### The elastic constant C33 and bulk modulus of crystals of two elements

Calculations with PBEsol, carried out in the unnamed plane-wave code, give the elastic constant C33 and bulk modulus of the 16 crystals of two elements listed below.

\begin{tabular}{lrrr}
\hline
crystal & structure & C33 (GPa) & bulk modulus (GPa) \\
\hline
Si7Ge5 & P3m1 & 177.7 & 83.5 \\
AlPd & R-3m & 335.7 & 157.8 \\
Re2W3 & R-3m & 591.2 & 346.3 \\
W3Si4 & I4/mmm & 501.0 & 245.7 \\
Zr3C2 & R-3c & 337.5 & 185.2 \\
WB3 & R-3m & 475.2 & 300.5 \\
SiC & P6\_3mc & 545.3 & 222.3 \\
Si3N4 & P6\_3/m & 532.0 & 242.2 \\
TiN & rock salt & 650.9 & 301.6 \\
TiB & I4\_1/amd & 453.5 & 219.9 \\
Nb5Se4 & I4/m & 224.5 & 127.6 \\
FeNi & P4/mmm & 340.9 & 206.0 \\
NbC & WC type & 719.6 & 287.2 \\
FeNi2 & I4/mmm & 319.1 & 213.1 \\
Ti4Al3 & P6/mmm & 235.9 & 122.5 \\
Ti4Al3 & P6\_3/m & 205.7 & 119.0 \\
\hline
\end{tabular}

On the whole, a higher bulk modulus goes with a higher elastic constant C33 in this table. Compared with SiC, WB3 has the higher bulk modulus (300.5 GPa against 222.3 GPa). Even so, its elastic constant C33 is lower: 475.2 GPa against 545.3 GPa. A mean elastic constant C33 of 259.1 GPa is found for the 3 crystals that contain aluminium, compared with 451.4 GPa for the others. Among these crystals, the highest elastic constant C33 belongs to NbC (719.6 GPa) and the lowest elastic constant C33 to Si7Ge5 (177.7 GPa).